Listed here are distance to the site's neighbours, change in volume per atom and substitution energy for 9 point defects in crystals that contain oxygen. They were obtained from calculations with the unnamed plane-wave code at the r2SCAN+rVV10 level.

| crystal | crystal structure | defect | mean distance to neighbours (Å) | change in volume (%) | substitution energy (eV) |
|---|---|---|---|---|---|
| Mg2Zn5O7 | R3m | Al-doped, cell of 42 atoms | 1.8017 | 0.1 | -0.018 |
| BaNiO2 | Cmcm | Cu-doped, cell of 32 atoms | 1.9552 | 0.3 | 0.826 |
| TiO2 | I4_1/amd | Rh-doped, cell of 30 atoms | 1.9699 | 0.4 | 8.800 |
| ScGaSiGeO7 | P1 | Sn-doped, cell of 44 atoms | 1.9823 | 2.3 | 0.540 |
| Pt2Bi2O7 | Fd-3m | Ga-doped, cell of 44 atoms | 2.0085 | -0.8 | -3.238 |
| YCuO2 | R-3m | S-doped, cell of 52 atoms | 2.0105 | 1.5 | 2.836 |
| SnO | P4/nmm | Mn-doped, cell of 32 atoms | 2.0829 | -1.1 | -0.379 |
| AlAgO2 | Pna2_1 | Pb-doped, cell of 32 atoms | 2.1464 | 4.3 | 7.020 |
| SrTiO3 | I4/mcm | Ca-doped, cell of 40 atoms | 2.1706 | 4.0 | 7.431 |

A larger change in volume per atom mostly goes with a higher substitution energy in this set. The tendency does not hold for Sn-doped ScGaSiGeO7 compared with Rh-doped TiO2. With a larger change in volume per atom (2.3 %, against 0.4 % for Rh-doped TiO2), Sn-doped ScGaSiGeO7 has a lower substitution energy, 0.540 eV against 8.800 eV. At the upper end of the change in volume per atom range is Pb-doped AlAgO2 with 4.3 %. At the lower end is Mn-doped SnO with -1.1 %.

Only neutral defects are considered. Atoms are exchanged with the pure elements.